# Films that contain silicon, calculated mean nearest-neighbour distance and surface energy

For 15 films that contain silicon, the mean nearest-neighbour distance and surface energy below were calculated with LDA using the unnamed plane-wave code.

| crystal | crystal structure | film | mean nearest-neighbour distance (Å) | surface energy (J/m²) |
|---|---|---|---|---|
| SiGeN2O(100) | P2_1 | 4.8 Å | 1.64 | 1.9 |
| NiSiAs(110) | half-Heusler | 7.9 Å | 2.31 | 0.9 |
| SiSn2C(11-20) | R3m | 3.8 Å | 2.04 | 0.7 |
| PdPtSi2(010) | Pmc2_1 | 5.9 Å | 2.35 | 2.3 |
| MoSiC2(11-20) | P6_3mc | 6.1 Å | 1.85 | 2.2 |
| WMoSi4(100) | Cmmm | 11.2 Å | 2.52 | 2.6 |
| RuSi(001) | P2_13 | 4.7 Å | 2.36 | 2.4 |
| FeSi(110) | CsCl type | 13.5 Å | 2.31 | 2.1 |
| In2SiS(11-20) | R3m | 8.5 Å | 2.53 | 0.5 |
| SiO2(101) | rutile | 9.0 Å | 1.71 | 2.5 |
| WSiGe(010) | Cmmm | 8.0 Å | 2.53 | 2.1 |
| TiTaSi2(100) | Cmmm | 10.5 Å | 2.54 | 2.3 |
| Pt2SiGe(010) | Pmc2_1 | 6.0 Å | 2.35 | 2.0 |
| ZrSi3O8(100) | Cmmm | 8.9 Å | 1.76 | 1.4 |
| Li2SiO3(110) | Cmc2_1 | 9.2 Å | 1.67 | 1.8 |

Knowing the surface energy says little here about the mean nearest-neighbour distance. The surface energy is highest for WMoSi4(100) and lowest for In2SiS(11-20), at 2.6 J/m² and 0.5 J/m².